Table of elastic constant C33 and density for crystals that contain sodium

For 20 crystals that contain sodium, the elastic constant C33 and density were calculated at the r2SCAN level using GPAW. The results are collected in the following table.

```
crystal	structure	C33 (GPa)	density (g/cm³)
NaLiS	P6_3/mmc	35	1.94
KNaHI	P4mm	28	2.48
Na2CdSiS4	I-42m	67	2.69
Na3Sb	P6_3/mmc	51	2.72
NaGaS2	I-42d	33	2.84
NaBeAs	P6_3/mmc	58	3.15
CsNaHI	P4mm	28	3.16
NaMg2AlSe4	I-42m	41	3.26
NaAlSe2	I-42d	28	3.30
NaAlTe2	I-42d	21	3.74
NaSnP	P6_3mc	46	3.74
NaTiAs	P4/nmm	72	3.85
NaCuS	P4/nmm	88	3.93
NaGaSe2	I-42d	28	3.93
NaLi5Bi2	P3m1	54	4.32
NaCuAs	P6_3/mmc	40	4.41
NaSnSb	P6_3mc	30	4.59
NaAuSe	P6_3/mmc	34	7.19
NaAuTe	P6_3/mmc	29	7.21
NaAu3Se2	P-3m1	22	7.89
```

The highest elastic constant C33 in the table belongs to NaCuS, with 88 GPa. The lowest belongs to NaAlTe2, with 21 GPa. No clear trend connects the density with the elastic constant C33 for these crystals. The density hardly separates NaBeAs (3.15 g/cm³) from CsNaHI (3.16 g/cm³). The elastic constant C33 does: 58 GPa against 28 GPa. Split the table into the 3 crystals that contain arsenic and the rest. The mean elastic constant C33 is 57 GPa for the first group and 39 GPa for the second.